Using SIESTA 5.4.2 and the PBE method, we computed the distance to the site's neighbours and change in volume per atom for 13 point defects in crystals that contain fluorine, and the table gathers them in one place.

```
crystal	crystal structure	defect	mean distance to neighbours (Å)	change in volume (%)
KLaF4	Pmn2_1	Na-doped, cell of 24 atoms	2.39	-2.64
Cu2NF	P-4m2	25% C	1.90	-0.79
InH2F	P4/mmm	Cd-doped, cell of 32 atoms	1.92	-0.72
CsCdF3	cubic perovskite	Rb-doped, cell of 40 atoms	3.16	-0.46
CaCdF4	Pmmn	Ag-doped, cell of 24 atoms	2.41	0.38
NaYF4	R-3m	6.25% O	2.59	0.52
H4NF	P6_3mc	12.5% O	1.17	0.79
CsAgF3	I4/mcm	8.33% O	2.07	0.82
InHF2	P4/mmm	Ti-doped, cell of 32 atoms	1.86	1.18
Ag2F	CdI2 type	12.5% Na	2.18	1.49
CaF2	fluorite	Y-doped, cell of 24 atoms	2.37	1.53
NaHF2	R-3m	Pt-doped, cell of 32 atoms	2.51	2.13
NaF	rock salt	Ba-doped, cell of 32 atoms	2.56	10.40
```

The change in volume per atom ranges from -2.64 % for Na-doped KLaF4 up to 10.40 % for Ba-doped NaF. In this table, the change in volume per atom and the distance to the site's neighbours show no clear relation to each other. If we separate the 3 crystals that contain sodium from the rest, the mean change in volume per atom comes to 4.35 % for that group and 0.16 % for the others.